## Point defects in crystals that contain yttrium: change in volume per atom, distance to the site's neighbours and density of states near the Fermi level

Listed below are 16 point defects in crystals that contain yttrium together with their change in volume per atom, distance to the site's neighbours and density of states near the Fermi level, as obtained from calculations with r2SCAN in VASP.

```
crystal,crystal structure,defect,change in volume (%),mean distance to neighbours (Å),DOS within 0.4 eV of the Fermi level (states/eV per atom)
Y,fcc,"La-doped, cell of 27 atoms",0.416,3.63,1.64
Y5Si3,P6_3/mcm,8.33% Bi,1.374,3.30,0.57
YSn3,Cu3Au type,12.5% Hf,-0.940,3.24,0.48
YOs2,P6_3/mmc,25% Hf,-2.026,3.12,0.87
YB6,Pm-3m,"Ca-doped, cell of 28 atoms",0.660,3.01,0.11
YCuAsP,P4/nmm,"Hf-doped, cell of 32 atoms",-1.679,2.96,0.16
YAlNi,P-62m,"Li-doped, cell of 27 atoms",1.726,2.91,0.70
YSe,rock salt,12.5% P,-0.107,2.72,0.40
YIr2Si2,I4/mmm,"Sn-doped, cell of 25 atoms",2.715,2.59,0.30
YCuAs2,P4/nmm,"Sn-doped, cell of 32 atoms",1.528,2.59,0.29
YC2,I4/mmm,"Sc-doped, cell of 24 atoms",-1.999,2.56,0.26
Y2H2C,P-3m1,"N-doped, cell of 30 atoms",-1.616,2.50,0.14
YIn3N4,Pm-3m,6.25% C,0.615,2.37,0.30
YSc6N7,R-3m,14.3% O,-0.410,2.31,0.14
YNi2B2C,I4/mmm,25% Cu,1.812,2.17,0.44
YRu3B2,P6/mmm,8.33% C,-0.320,2.13,0.62
```

The crystals Sn-doped YIr2Si2 and YOs2 with 25% Hf mark the two ends of the range in change in volume per atom, with 2.715 % and -2.026 %, respectively. The change in volume per atom and the density of states near the Fermi level do not appear to be related in any systematic way for these crystals.